**Table: mean nearest-neighbour distance and density for crystals of space group Pmm2 that contain silicon**

This table holds the mean nearest-neighbour distance and density for 8 crystals of space group Pmm2 that contain silicon. None of it is measured: the numbers were computed with PET-OMAD-S, using UPET 0.3.1. The mean atomic mass column is taken from the formula, not from any of the runs.

| crystal | mean atomic mass (u) | mean nearest-neighbour distance (Å) | density (g/cm³) |
|---|---|---|---|
| Si5C3 | 22.1 | 1.94 | 2.9 |
| Si7Sn | 39.4 | 2.38 | 3.0 |
| SiSnC2 | 42.7 | 1.83 | 4.6 |
| Ti2NbMoSi4 | 49.6 | 2.60 | 5.6 |
| SiGeSn | 73.1 | 2.51 | 4.8 |
| ZrHf2TiSi4 | 76.1 | 2.67 | 7.6 |
| NiIrSi2 | 76.8 | 2.37 | 10.2 |
| TiTa2WSi4 | 88.2 | 2.61 | 9.8 |

Where the mean atomic mass is higher, the density is usually higher too. For SiGeSn and Ti2NbMoSi4 the rule breaks down. The mean atomic mass is 73.1 u for SiGeSn and 49.6 u for Ti2NbMoSi4, while the density is 4.8 g/cm³ for SiGeSn and 5.6 g/cm³ for Ti2NbMoSi4, so the density of SiGeSn is lower. The volume per atom of SiGeSn is 25.35 Å³, against 14.66 Å³ for Ti2NbMoSi4. That is why SiGeSn is the less dense of the two even though its atoms are heavier, as density is mean atomic mass divided by volume per atom. The density ranges from 2.9 g/cm³ for Si5C3 up to 10.2 g/cm³ for NiIrSi2. The 3 crystals that contain tin have a mean density of 4.1 g/cm³. The others average 7.2 g/cm³.